Computed defect formation energy, outward shift of the neighbours and maximum shift of a host atom for point defects in crystals that contain carbon

The defect formation energy, outward shift of the neighbours and maximum shift of a host atom of 15 point defects in crystals that contain carbon fill the table below. None of these numbers is measured. SevenNet computes them all with SevenNet-l3i5.

| crystal | crystal structure | defect | defect formation energy (eV) | mean outward shift of neighbours (Å) | max. shift of a host atom (Å) |
|---|---|---|---|---|---|
| Si4GeC | P3m1 | Si vacancy (next to 1 Ge and 3 Si), cell of 23 atoms | 0.910 | -0.348 | 0.39 |
| Re2C | P6_3/mmc | C vacancy, cell of 23 atoms | 0.974 | -0.050 | 0.05 |
| Zr2Ti2CN3 | R3m | N vacancy (site 2 of 3), cell of 31 atoms | 3.211 | 0.033 | 0.08 |
| Ti3VSi2C2 | P3m1 | C vacancy (next to 3 Ti and 3 V), cell of 31 atoms | 2.420 | 0.053 | 0.06 |
| HfTa4C5 | C2/m | C vacancy (next to 6 Ta), cell of 29 atoms | 0.759 | 0.066 | 0.09 |
| VSiC2 | P3m1 | V vacancy (site 1 of 2), cell of 31 atoms | 3.880 | 0.073 | 0.14 |
| Hf2Ti2C3N | R-3m | Ti vacancy, cell of 31 atoms | 7.420 | 0.078 | 0.08 |
| Hf3GaC | Cmcm | Hf-on-Ga antisite, cell of 30 atoms | 2.225 | 0.085 | 0.22 |
| ZrHfCN | R3m | Zr vacancy, cell of 27 atoms | 4.438 | 0.122 | 0.13 |
| Si14GeC | P3m1 | Si vacancy (site 6 of 14), cell of 47 atoms | 2.660 | 0.171 | 0.30 |
| C | P6_3/mmc | C vacancy, cell of 71 atoms | 5.353 | 0.190 | 0.21 |
| Si4Ge3C | R3m | Si vacancy (site 2 of 4), cell of 31 atoms | 1.605 | 0.203 | 0.41 |
| WSiC2 | P3m1 | Si vacancy (site 1 of 2), cell of 31 atoms | 5.598 | 0.296 | 0.33 |
| HfSiC2 | Cm | C vacancy (site 4 of 8), cell of 31 atoms | 0.686 | 0.331 | 0.55 |
| GeC | P6_3mc | Ge vacancy (site 1 of 2), cell of 31 atoms | 6.228 | 0.365 | 0.43 |

The outward shift of the neighbours ranges from -0.348 Å for the Si vacancy in Si4GeC up to 0.365 Å for the Ge vacancy in GeC. Crystals with a larger maximum shift of a host atom mostly have a larger outward shift of the neighbours as well. Compare the Si vacancy in Si4GeC with the Ti vacancy in Hf2Ti2C3N. The maximum shift of a host atom is larger for the Si vacancy in Si4GeC, 0.39 Å against 0.08 Å, and still the outward shift of the neighbours of the Si vacancy in Si4GeC is smaller: -0.348 Å against 0.078 Å.

The defects carry no charge. Their energies treat atoms as exchanged with the pure elements.